The following table gives the minimum direct gap, density, mean nearest-neighbour distance and formation energy for 9 crystals of space group Pnma that contain tellurium. The values are results of PBEsol calculations run in VASP 6.6.1.

```
crystal   minimum direct gap (eV)  density (g/cm³)  mean nearest-neighbour distance (Å)  formation energy (eV/atom)
CuBiTe2                     0.576             7.54                                 2.64                     -0.0938
BiSbTe3                     0.368             7.28                                 2.94                     -0.1244
CsTeCN                      3.009             3.97                                 1.89                     -0.1960
LiAgTe                      0.540             6.34                                 2.74                     -0.4567
LiInTe                      0.937             5.35                                 2.90                     -0.5586
K2Te3                       0.748             4.19                                 3.11                     -0.6820
NaLiTe                      2.336             3.64                                 2.91                     -0.9893
Cs2Te                       1.834             4.32                                 3.74                     -1.0267
Ba2CdTe3                    1.370             5.88                                 3.03                     -1.3277
```

Among the entries, Cs2Te has the largest mean nearest-neighbour distance, at 3.74 Å, and CsTeCN has the smallest mean nearest-neighbour distance, at 1.89 Å. The data suggest an inverse link between mean nearest-neighbour distance and formation energy, in the sense that a lower formation energy is mostly found together with a larger mean nearest-neighbour distance. Against this tendency, BiSbTe3 has a larger mean nearest-neighbour distance than LiAgTe (2.94 Å and 2.74 Å) but a higher formation energy (-0.1244 eV/atom and -0.4567 eV/atom). The crystals BiSbTe3 and NaLiTe have nearly the same mean nearest-neighbour distance (2.94 Å and 2.91 Å) but clearly different values of formation energy (-0.1244 eV/atom and -0.9893 eV/atom).